The lattice parameter b, mean nearest-neighbour distance and lattice parameter c of 6 crystals of space group Pmn2_1 that contain silicon are shown below. They were computed with the unnamed code at the r2SCAN+rVV10 level. The mean atomic mass is not a calculated result. It follows from the chemical formula.

\begin{tabular}{lrrrr}
\hline
crystal & b (Å) & mean nearest-neighbour distance (Å) & c (Å) & mean atomic mass (u) \\
\hline
PdPtSiGe & 5.718 & 2.44 & 6.0734 & 100.55 \\
NiPtSiGe & 5.439 & 2.36 & 5.8981 & 88.62 \\
CoAuSi2 & 5.432 & 2.33 & 5.8728 & 78.02 \\
NiIrSi2 & 5.215 & 2.34 & 5.8638 & 76.77 \\
NiPdSi2 & 5.368 & 2.33 & 5.8566 & 55.32 \\
NiRuSi2 & 5.415 & 2.33 & 6.1856 & 53.98 \\
\hline
\end{tabular}

Most crystals with a higher mean atomic mass also show a larger mean nearest-neighbour distance. CoAuSi2 and NiIrSi2 are an exception. CoAuSi2 has the higher mean atomic mass (78.02 u against 76.77 u). Yet its mean nearest-neighbour distance is smaller, at 2.33 Å against 2.34 Å.